# Tabulated change in volume per atom, maximum gap near the Fermi level and distance to the site's neighbours of point defects in crystals that contain aluminium

Listed below are 13 point defects in crystals that contain aluminium together with their change in volume per atom, maximum gap near the Fermi level and distance to the site's neighbours. These values were obtained from PBEsol calculations in VASP 6.6.1.

| crystal | crystal structure | defect | change in volume (%) | max. gap near the Fermi level (eV) | mean distance to neighbours (Å) |
|---|---|---|---|---|---|
| Al8AsP7 | Cm | 12.5% Sn | 1.8 | 0.29 | 2.5832 |
| AlGaIn2P4 | P-4m2 | 25% Sn | 0.7 | 1.03 | 2.5479 |
| AlInS3 | R-3 | Sn-doped, cell of 30 atoms | 3.0 | 0.87 | 2.6076 |
| AlInP2 | P3m1 | S-doped, cell of 36 atoms | 0.2 | 1.21 | 2.5307 |
| Al4GaN5 | R3m | In-doped, cell of 40 atoms | 1.7 | 2.56 | 2.0814 |
| Al2InAsP2 | P3m1 | Mg-doped, cell of 24 atoms | -0.6 | 1.24 | 2.4907 |
| AlGaO3 | Cm | 16.7% Sn | 4.0 | 2.45 | 2.1475 |
| AlPS4 | I-4 | 12.5% Ge | 0.1 | 2.12 | 2.2129 |
| AlAs | Cmc2_1 | Hg-doped, −1% biaxial strain in the (10-10) plane, cell of 32 atoms | 0.8 | 1.31 | 2.5915 |
| Al2CdS4 | spinel | 6.25% As | 1.2 | 1.47 | 2.5258 |
| Al2PN | Cm | 5.56% Zn | 0.0 | 1.75 | 1.9889 |
| LaAlTe3 | I-4m2 | Sr-doped, cell of 25 atoms | 0.8 | 0.22 | 3.2003 |
| GaAlN2 | P3m1 | Pb-doped, cell of 36 atoms | 3.4 | 1.50 | 2.2363 |

A tendency is apparent: where the maximum gap near the Fermi level is larger, the distance to the site's neighbours is usually smaller. This does not hold for AlGaO3 with 16.7% Sn and Al2PN with 5.56% Zn. The maximum gap near the Fermi level is 2.45 eV for AlGaO3 with 16.7% Sn and 1.75 eV for Al2PN with 5.56% Zn, whereas the distance to the site's neighbours is 2.1475 Å for AlGaO3 with 16.7% Sn and 1.9889 Å for Al2PN with 5.56% Zn, so that the distance to the site's neighbours of AlGaO3 with 16.7% Sn is larger. Averaged over the 3 crystals that contain nitrogen, the distance to the site's neighbours is 2.1022 Å. For the others, the average is 2.5438 Å.